## Table of defect formation energy and maximum shift of a host atom for point defects in crystals that contain scandium

What follows is a table of defect formation energy and maximum shift of a host atom for 13 point defects in crystals that contain scandium, computed with MACE at the MACE-MPA-0+D3(BJ) level.

\begin{tabular}{lrrrr}
\hline
crystal & crystal structure & defect & defect formation energy (eV) & max. shift of a host atom (Å) \\
\hline
ScAl2GaO6 & Cm & Al vacancy (site 2 of 2), cell of 29 atoms & 12.60 & 0.287 \\
Sc3Al2N5 & C2/m & N vacancy (site 1 of 3), cell of 29 atoms & 3.62 & 0.191 \\
MgSc2S4 & spinel & Sc interstitial, cell of 29 atoms & -1.26 & 1.880 \\
ScBiTeO2 & Fmm2 & Bi-on-Te antisite, −2\% biaxial strain in the (110) plane, cell of 25 atoms & 1.74 & 0.043 \\
Ba2ScTaO6 & P4/mmm & Cu interstitial, cell of 31 atoms & 4.75 & 0.510 \\
Sc2GaN3 & P-3m1 & N vacancy (next to 3 Ga and 3 Sc), −0.5\% biaxial strain in the (0001) plane, cell of 23 atoms & 2.99 & 0.041 \\
ScInN2 & P3m1 & N interstitial, cell of 37 atoms & 1.67 & 0.454 \\
Y2Sc2AlN5 & R3m & Y vacancy (site 1 of 2), cell of 29 atoms & 7.36 & 0.155 \\
ScInO3 & R32 & Sc-on-In antisite, cell of 40 atoms & -4.95 & 0.076 \\
Sc2TaNbO8 & P2 & Cu interstitial, cell of 25 atoms & 3.52 & 0.197 \\
YSc2AlO6 & Cm & Al-on-Sc antisite (site 2 of 2), cell of 30 atoms & 1.54 & 0.548 \\
Sc3InN4 & I4/mmm & In vacancy, cell of 31 atoms & 4.22 & 0.083 \\
Sc3AlIn2N6 & P4mm & In vacancy (site 2 of 2), cell of 47 atoms & 3.22 & 0.166 \\
\hline
\end{tabular}

The maximum shifts of a host atom do not follow the defect formation energies in any clear way across this set. For the 5 crystals that contain aluminium, the mean defect formation energy comes to 5.67 eV, against 1.58 eV for the other entries. Every defect is treated as neutral, and its energy is given for the exchange of atoms with the pure elements.